# Calculated maximum shift of a host atom, defect formation energy and outward shift of the neighbours of point defects in crystals that contain tin

The table lists the maximum shift of a host atom, defect formation energy and outward shift of the neighbours of 14 point defects in crystals that contain tin, calculated with PBEsol in the unnamed plane-wave code.

```
crystal        crystal structure                                                 defect  max. shift of a host atom (Å)  defect formation energy (eV)  mean outward shift of neighbours (Å)
Si2Ge7Sn5                    R3m             Ge vacancy (site 4 of 7), cell of 41 atoms                           0.65                           0.7                                -0.545
SiGe7Sn2                      Cm   Sn vacancy (next to 3 Ge and 1 Si), cell of 29 atoms                           0.63                           2.4                                -0.491
Si6GeSnO16                    C2              O vacancy (site 4 of 8), cell of 23 atoms                           0.50                           3.4                                -0.069
Si2GeSnC2                  I-4m2                           Ge vacancy, cell of 29 atoms                           0.43                          -1.1                                -0.300
Si3Sn9O16                   C222             Sn vacancy (site 2 of 3), cell of 27 atoms                           0.41                           3.1                                 0.128
Sn3Te2Se                   P-3m1                           Te vacancy, cell of 23 atoms                           0.39                           2.0                                -0.143
CdCu2SnSe4                 I-42m                           Sn vacancy, cell of 31 atoms                           0.26                           2.9                                -0.256
Sn3Pb3Te2SeS3                 Cm              S vacancy (site 1 of 2), cell of 35 atoms                           0.22                           2.0                                -0.094
TaSn2                     I4/mcm                    Sn-on-Ta antisite, cell of 24 atoms                           0.17                           0.4                                 0.113
SnPb4Se5                    R-3m             Se vacancy (site 1 of 3), cell of 29 atoms                           0.15                           2.1                                -0.083
AuSnAs                        C2                    As-on-Au antisite, cell of 36 atoms                           0.14                           1.0                                 0.031
In5Sn                        R32  In vacancy (next to 10 In and 2 Sn), cell of 23 atoms                           0.11                           0.4                                -0.067
SnPbSe2                     R-3m                    Pb-on-Sn antisite, cell of 28 atoms                           0.05                          -0.2                                 0.047
Cd6SnO8                    Fm-3m              O vacancy (6-fold site), cell of 29 atoms                           0.04                           2.9                                -0.040
```

The highest defect formation energy in the table belongs to the O vacancy in Si6GeSnO16, the lowest defect formation energy to the Ge vacancy in Si2GeSnC2. The defect formation energy does not follow the maximum shift of a host atom in any recognisable way within this table. Averaged over the 3 crystals that contain oxygen, the defect formation energy is 3.1 eV. Over the remaining crystals it is 1.1 eV. Each defect is neutral, and its energy is stated for exchange of atoms with the pure elements.